## Outward shift of the neighbours and defect formation energy of point defects in crystals that contain sulfur

Calculated outward shift of the neighbours and defect formation energy of 19 point defects in crystals that contain sulfur are given below. Method: PBE+D3(BJ). Program: VASP.

```
crystal	crystal structure	defect	mean outward shift of neighbours (Å)	defect formation energy (eV)
In2SeS	Cm	In vacancy (site 1 of 6), cell of 35 atoms	-0.415	2.500
HfPtSe3S	P3m1	Pt-on-Hf antisite, cell of 24 atoms	-0.078	4.163
ZrHf2Se3S3	P3m1	Hf vacancy (next to 6 Se), cell of 35 atoms	-0.073	7.023
VCrS4	P-6m2	Cr-on-V antisite, cell of 24 atoms	-0.031	0.499
Mo4SeS7	Cm	S vacancy (site 4 of 7), cell of 23 atoms	-0.029	3.409
TiWTe2S2	P-6m2	W-on-Ti antisite, cell of 24 atoms	-0.023	1.808
Sn2TeSe2S	P3m1	Te vacancy, cell of 23 atoms	-0.020	0.634
Hf3Se2S4	P-3m1	Hf vacancy (next to 6 S), cell of 35 atoms	-0.003	8.969
W2Mo2SeS7	Pm	W-on-Mo antisite (next to 6 S), cell of 24 atoms	0.001	0.191
Pt3TeSe2S3	Cm	Se-on-S antisite (site 1 of 3), cell of 27 atoms	0.027	0.075
Pt3Se4S2	C2/m	Se-on-S antisite, cell of 27 atoms	0.030	0.101
Ta2W2SeS7	P3m1	Se-on-S antisite (site 7 of 7), cell of 36 atoms	0.041	0.612
HfSnSe3S	P3m1	Se vacancy (site 3 of 3), cell of 23 atoms	0.058	3.738
Nb2SeS3	P3m1	Se-on-S antisite (site 1 of 3), cell of 24 atoms	0.070	0.443
VWSe2S2	P3m1	S-on-V antisite, cell of 24 atoms	0.112	4.298
Ga4Te3S	P3m1	Te-on-S antisite, −2% biaxial strain in the (0001) plane, cell of 32 atoms	0.130	0.569
NbSeS	P-6m2	S vacancy, cell of 23 atoms	0.157	2.820
ZrS2	CdI2 type	S vacancy, −4.5% biaxial strain in the (0001) plane, cell of 26 atoms	0.250	3.135
LiScS2	P3m1	S vacancy (site 1 of 6), cell of 35 atoms	0.579	3.292
```

Defect formation energy and outward shift of the neighbours show no clear relation in this table. Outward shift of the neighbours ranges from −0.415 Å for the In vacancy in In2SeS to 0.579 Å for the S vacancy in LiScS2. Defect energies are for neutral defects, with atoms exchanged with the pure elements.